# Results for crystals that contain barium: band gap and shear modulus

The band gap and shear modulus shown here for 8 crystals that contain barium come from RPBE calculations run in SIESTA.

```
crystal,band gap (eV),shear modulus (GPa)
Ba2AgAuBi2 (P-3m1),0.0,20.4
Ba2AgAuBi2 (P-6m2),0.0,20.5
BaAuBi (P6_3/mmc),0.0,20.5
BaAgBi (P6_3/mmc),0.0,21.0
Ba2Hf2S3O3 (Fmmm),0.9,63.8
Ba2NbAlO6 (Fm-3m),2.9,91.3
Ba2TaAlO6 (Fm-3m),3.5,93.7
BaSrHfTiO6 (F-43m),2.4,96.3
```

Where the band gap is larger, the shear modulus tends to be higher too. Compared with BaSrHfTiO6, Ba2NbAlO6 has the larger band gap (2.9 eV against 2.4 eV), yet its shear modulus, at 91.3 GPa against 96.3 GPa, is lower. Shear modulus ranges from 20.4 GPa for Ba2AgAuBi2 (P-3m1) to 96.3 GPa for BaSrHfTiO6.

These results do not establish that all of the crystals can be made, and some exist only on paper.